Calculations with PBEsol, carried out in GPAW 26.7.0, give the band gaps of the 13 crystals that contain aluminium listed below. Structural relaxation had already been done with r2SCAN, and the calculations use those structures. No calculation is needed for the mean atomic mass, which is given by the formula.

```
crystal             mean atomic mass (u)  band gap (eV)
ZrHf2Al (Pmm2)                    118.80            0.0
Al2GaInSbAsP2 (Cm)                 62.14            0.0
AlIn3P4 (Cm)                       61.92            1.1
GaAlAs2 (Cm)                       61.64            1.0
Ta2NbAl9 (C2/m)                    58.14            0.0
Al5W (P6_322)                      53.12            0.0
AlCoGe (Imma)                      52.85            0.0
BaLaTiAlO6 (F-43m)                 44.71            2.8
AlGa2InO6 (R3)                     37.72            2.6
AlGaBN3 (P3m1)                     24.92            2.8
CaTiAl2O6 (R32)                    23.79            2.2
Al2SiO5 (Cmcm)                     20.26            5.7
Al2SiO5 (C2/c)                     20.26            5.8
```

The 5 crystals that contain oxygen have a mean band gap of 3.8 eV, the others one of 0.6 eV. On the whole, a larger band gap goes with a lower mean atomic mass in this table. Against this trend, AlIn3P4 has a larger band gap than AlCoGe (1.1 eV and 0.0 eV), but a mean atomic mass that is higher, 61.92 u as opposed to 52.85 u. Further, the mean atomic mass of BaLaTiAlO6 (44.71 u) is higher than that of CaTiAl2O6 (23.79 u), even though BaLaTiAlO6 has the larger band gap of the two, with 2.8 eV against 2.2 eV.